## Results for films with (010) faces: electron affinity and minimum direct gap

This table collects calculated values of electron affinity and minimum direct gap for 12 films with (010) faces. The calculations used PBEsol as implemented in CP2K 2026.2. The structures used here come from an earlier relaxation with r2SCAN.

| crystal | crystal structure | film | electron affinity (eV) | minimum direct gap (eV) |
|---|---|---|---|---|
| Na3In2CoO6(010) | C2/m | 4.7 Å | 3.244 | 0.4 |
| Ga4CdBi4S(010) | R3m | 6.6 Å | 4.240 | 0.4 |
| ZnCd2Hg3Te3S3(010) | Cm | 13.0 Å | 4.702 | 0.5 |
| Sc4InN5(010) | Immm | 9.0 Å | 3.324 | 0.7 |
| CsO(010) | Immm | 6.4 Å | 1.098 | 0.7 |
| Ge2Sb2Te5(010) | Cm | 6.0 Å | 3.882 | 0.8 |
| Sr3P4(010) | Fdd2 | 8.6 Å | 2.225 | 1.0 |
| AlGa2InP4(010) | Cm | 5.9 Å | 4.644 | 1.2 |
| CuAgS(010) | Pnma | 7.9 Å | 3.942 | 1.6 |
| Nb2O5(010) | Pmmn | 6.4 Å | 4.085 | 2.8 |
| Li5AlO4(010) | Pmmn | 9.6 Å | 1.657 | 3.3 |
| YNbO4(010) | C2/c | 5.5 Å | 3.123 | 4.1 |

The minimum direct gap does not follow the electron affinity in any evident way.